Table of band gap and mean nearest-neighbour distance for films that contain indium

All values in the table were calculated with PBEsol using VASP. They cover the band gap and mean nearest-neighbour distance of 8 films that contain indium.

| crystal | crystal structure | film | band gap (eV) | mean nearest-neighbour distance (Å) |
|---|---|---|---|---|
| InB2N3(110) | – | 8 Å, In at the surface | 0.000 | 1.66 |
| GaInBP3(11-20) | P3m1 | 5.6 Å | 0.000 | 2.17 |
| YSc3In2N6(100) | C2/m | 4.9 Å | 0.000 | 2.18 |
| Al2Ga2InP5(11-20) | R3m | 5.9 Å | 0.440 | 2.36 |
| AlIn2P3(010) | Cc | 10.5 Å | 1.475 | 2.41 |
| InNi2Sb(010) | Pmn2_1 | 6.1 Å | 0.000 | 2.46 |
| In2AsP(110) | I-42d | 4.2 Å | 1.603 | 2.52 |
| In3SbAsP(010) | Imm2 | 4.4 Å | 0.966 | 2.58 |

A larger band gap mostly goes with a larger mean nearest-neighbour distance. The trend does not hold for Al2Ga2InP5(11-20) compared with InNi2Sb(010). With a band gap of 0.440 eV against 0.000 eV, Al2Ga2InP5(11-20) still has the smaller mean nearest-neighbour distance, 2.36 Å against 2.46 Å. Crystals that contain phosphorus, 5 in total, average 0.897 eV in band gap. The remaining crystals average 0.000 eV.